# Volume per atom and longitudinal speed of sound across crystals of space group R3

Here are volume per atom and longitudinal speed of sound for 10 crystals of space group R3. None of these are measured. They were calculated with PBE in VASP.

```
crystal    volume per atom (Å³)  longitudinal speed of sound (km/s)
AlGaIn2S6                 20.36                               5.268
Ru4Si3Ge                  13.62                               6.157
Na2NbSbO6                 13.51                               5.260
LaYScAlO6                 12.04                               6.957
Sc2GaInO6                 11.84                               7.122
Co3PdSi4                  11.72                               6.652
YAl2InO6                  11.24                               7.274
Li2SnTeO6                 10.76                               6.622
MgZnGe2O6                 10.22                               6.973
Al3InO6                    9.73                               8.332
```

- The longitudinal speed of sound ranges from 5.260 km/s for Na2NbSbO6 to 8.332 km/s for Al3InO6.
- Compare volume per atom and longitudinal speed of sound. In most cases, the crystal with the larger volume per atom has the lower longitudinal speed of sound.
- Compare Sc2GaInO6 with Li2SnTeO6. Sc2GaInO6 has the larger volume per atom: 11.84 Å³ against 10.76 Å³. Its longitudinal speed of sound is higher, though: 7.122 km/s against 6.622 km/s.
- For the 7 crystals that contain oxygen, the mean longitudinal speed of sound comes to 6.934 km/s. For all other crystals, it comes to 6.026 km/s.

With PBE, volumes tend to come out slightly too large. Densities are then slightly too low.